# Crystals that contain palladium: density of states at the Fermi level and Fermi velocity

The table lists the density of states at the Fermi level and Fermi velocity of 6 crystals that contain palladium. All values were calculated with PBE in CP2K. The geometries used here were relaxed with another method, PBEsol.

| crystal | DOS at the Fermi level (states/eV per atom) | mean Fermi velocity (×10⁵ m/s) |
|---|---|---|
| PdSi (zinc blende) | 0.437 | 9.9 |
| PdPtGe2 (P4mm) | 0.156 | 9.6 |
| PdSi (Pmmn) | 0.244 | 7.3 |
| NiPdGe2 (P4mm) | 0.291 | 6.6 |
| TiPdGe2 (Pmm2) | 0.623 | 3.6 |
| FePd3 (Cu3Au type) | 0.654 | 3.3 |

The density of states at the Fermi level ranges from 0.156 states/eV per atom for PdPtGe2 to 0.654 states/eV per atom for FePd3. The Fermi velocity and the density of states at the Fermi level tend to move in opposite directions. A higher Fermi velocity mostly goes with a lower density of states at the Fermi level. Compare PdSi (zinc blende) and PdSi (Pmmn). PdSi (zinc blende) has a higher Fermi velocity, 9.9 ×10⁵ m/s against 7.3 ×10⁵ m/s. Yet its density of states at the Fermi level is higher, 0.437 states/eV per atom against 0.244 states/eV per atom.